Crystals that contain tungsten: minimum direct gaps

Set: 17 crystals that contain tungsten. Quantities: minimum direct gaps. Source: LDA calculations in VASP. Structures come from an earlier relaxation with rVV10. The mean atomic mass was not computed in these runs. It is set by the composition.

```
crystal,structure,minimum direct gap (eV),mean atomic mass (u)
WMo3Se12,Pm,0.32,89
WMoTe3S,P3m1,0.65,116
WMo3Te6Se2,Imm2,0.72,116
W4TeS7,P3m1,0.80,91
WMoTe4,Pmma,0.84,132
WMo3Te8,P-6m2,0.85,124
WMo3Te4Se4,P3m1,0.87,108
WMo3Te6Se2,P3m1,0.89,116
W2TeSe3,Imm2,0.91,122
WMoTe4,C2/m,0.94,132
W2TeSe3,C2/m,1.12,122
WTeSe,P6_3mc,1.18,130
W2TeSe3,P-3m1,1.21,122
WSe2,P6_3/mmc,1.40,114
WMoO6,Pmn2_1,2.18,47
WMo3O12,Pm,2.29,41
WMoO6,Pm,2.32,47
```

Plotted against the minimum direct gap, the mean atomic mass shows no clear pattern. Group 1: the 3 crystals that contain oxygen, mean minimum direct gap 2.26 eV. Group 2: all others, mean minimum direct gap 0.91 eV.